Data set: densities of states near the Fermi level of crystals of the NiAs type

VASP 6.6.1 was used with SCAN to calculate the densities of states near the Fermi level of the 6 crystals of the NiAs type tabulated below. The calculations use structures previously relaxed with a different method, PBE. Mean atomic mass depends only on the formula, so it is listed as given rather than computed.

```
crystal  DOS within 0.2 eV of the Fermi level (states/eV per atom)  mean atomic mass (u)
NbN                                                          0.180                  53.5
VSe                                                          0.248                  65.0
NiAs                                                         0.529                  66.8
ScTe                                                         0.759                  86.3
YTe                                                          0.668                 108.3
LaTe                                                         0.643                 133.3
```

In most cases, the entries with a higher mean atomic mass are also those with a higher density of states near the Fermi level. The trend does not hold for LaTe and ScTe. Although LaTe has the higher mean atomic mass of the two (133.3 u versus 86.3 u), its density of states near the Fermi level of 0.643 states/eV per atom is lower than that of ScTe (0.759 states/eV per atom). The entries ScTe 0.759 states/eV per atom, YTe 0.668 states/eV per atom, LaTe 0.643 states/eV per atom differ in a single element, taken from successive rows of one group. Going down the group, the density of states near the Fermi level decreases each time. Averaged over the 3 entries that contain tellurium, the density of states near the Fermi level is 0.690 states/eV per atom, compared with 0.319 states/eV per atom for the rest. The highest density of states near the Fermi level in the table belongs to ScTe (0.759 states/eV per atom), and the lowest to NbN (0.180 states/eV per atom).